We look at 10 crystals of two elements. Their density of states near the Fermi level and Fermi velocity were calculated with WC. The code was SIESTA 5.4.2. Before these calculations, the structures had been relaxed with PBEsol. Mean atomic mass comes from the formula alone. No calculation is needed.

```
crystal            DOS within 0.2 eV of the Fermi level (states/eV per atom)  mean atomic mass (u)  mean Fermi velocity (×10⁵ m/s)
Li2Pd (P6/mmm)                                                           0.2                  40.1                            8.62
AlNi (Cmcm)                                                              0.4                  42.8                            6.15
MnS (wurtzite)                                                           0.4                  43.5                            1.44
AlCu (R-3m)                                                              0.3                  45.3                            9.68
YSi2 (P6/mmm)                                                            0.6                  48.4                            6.59
MnCo (WC type)                                                           1.3                  56.9                            3.23
Co3Ag (P-6m2)                                                            1.0                  71.2                            2.86
NiTe2 (CdI2 type)                                                        0.5                 104.6                            6.04
CuW (P4/nmm)                                                             0.5                 123.7                            4.05
WMo (R-3m)                                                               0.8                 139.9                            6.90
```

Compare mean atomic mass and density of states near the Fermi level. In most cases, the crystal with the higher mean atomic mass also has the higher density of states near the Fermi level. The tendency does not hold for CuW and MnCo. The mean atomic mass is 123.7 u for CuW and 56.9 u for MnCo. The density of states near the Fermi level is 0.5 states/eV per atom for CuW and 1.3 states/eV per atom for MnCo, so lower for CuW.